Band gap, effective hole mass and birefringence across crystals that contain cadmium

The table we put together listed the band gap, effective hole mass and birefringence of 11 crystals that contain cadmium, all calculated with r2SCAN in the unnamed plane-wave code. Calculations of this sort did not show which of these crystals can be made, and some of them have only ever existed on paper.

```
crystal             band gap (eV)  hole mass (mₑ)  birefringence, extraordinary less ordinary index
Cd2HF3 (Pn-3m)              3.343            0.84                                             0.000
Mg4CdSe2S3 (R3m)            2.704            0.68                                            -0.002
Be4CdSe2S3 (R3m)            2.579            0.70                                             0.073
MgBe4CdTe6 (P3)             2.518            0.39                                             0.034
Ba2CdSe2F2 (P-4m2)          2.390            0.92                                            -0.185
Be5CdTe6 (P31m)             2.387            0.35                                             0.021
LiCdAgSiS4 (I-4)            2.157            1.14                                            -0.056
NaCdAgSiS4 (I-4)            1.917            1.26                                            -0.029
Cd2SiGeN4 (I-4)             1.700            1.09                                            -0.048
Y2CdS4 (spinel)             1.576            0.57                                             0.000
CdS (zinc blende)           1.544            0.35                                             0.000
```

Be4CdSe2S3 stood out with the highest birefringence of the set, 0.073, and Ba2CdSe2F2 with the lowest birefringence, -0.185. There was a rough trend the other way round: a higher birefringence tended to come with a smaller effective hole mass.

An exception we marked was Be4CdSe2S3. Its birefringence of 0.073 was higher than the 0.000 of CdS, but its effective hole mass of 0.70 mₑ came out larger than the 0.35 mₑ of CdS. Averaged over the 3 crystals that contain beryllium, the birefringence came to 0.043, and over the rest to -0.040.